**Calculated Debye temperature, mean nearest-neighbour distance and shear modulus for crystals that contain strontium**

Here are 8 crystals that contain strontium with their Debye temperature, mean nearest-neighbour distance and shear modulus. These values come from PBEsol calculations run in VASP 6.6.1.

| crystal | elastic Debye temperature (K) | mean nearest-neighbour distance (Å) | shear modulus (GPa) |
|---|---|---|---|
| Sr2ZnTeO6 (Fm-3m) | 488.3 | 2.116 | 71.8 |
| SrCu2Si2 (I4/mmm) | 435.0 | 2.564 | 61.0 |
| SrLiP (P6_3/mmc) | 411.3 | 2.737 | 39.3 |
| SrSi2 (P4_332) | 353.7 | 2.662 | 31.9 |
| Sr2TeO (P4/mmm) | 272.1 | 3.047 | 29.5 |
| SrSnTe2 (P4/mmm) | 197.8 | 3.230 | 21.0 |
| BaSrTe2 (P4/mmm) | 190.3 | 3.397 | 19.4 |
| SrYPb6 (Fm-3m) | 141.3 | 3.442 | 17.1 |

The Debye temperature ranges from 141.3 K for SrYPb6 up to 488.3 K for Sr2ZnTeO6. If you sort these crystals by Debye temperature, you get exactly the same order as when you sort them by shear modulus, with no exceptions.